## A table of Fermi velocity and formation energy for crystals that contain aluminium

Each row of the table below is one of 6 crystals that contain aluminium. The columns give the Fermi velocity and formation energy, which we calculated with PBEsol in GPAW.

| crystal | structure | mean Fermi velocity (×10⁵ m/s) | formation energy (eV/atom) |
|---|---|---|---|
| Al2Cd | Immm | 12.5 | 0.1166 |
| TaAl | C2/m | 4.0 | -0.1114 |
| AlFeCoNi | P4mm | 2.4 | -0.2826 |
| ZrHfAlPt | F-43m | 2.4 | -0.3745 |
| AlWN2 | P3m1 | 2.5 | -0.6810 |
| AlCuO2 | P4mm | 1.8 | -1.3083 |

When we sorted the crystals by formation energy, the Fermi velocity mostly rose along with it: where the formation energy was higher, the Fermi velocity was usually higher too. The trend did not hold for every pair. AlFeCoNi had the higher formation energy (-0.2826 eV/atom against -0.6810 eV/atom), yet its Fermi velocity (2.4 ×10⁵ m/s) was lower than that of AlWN2 (2.5 ×10⁵ m/s).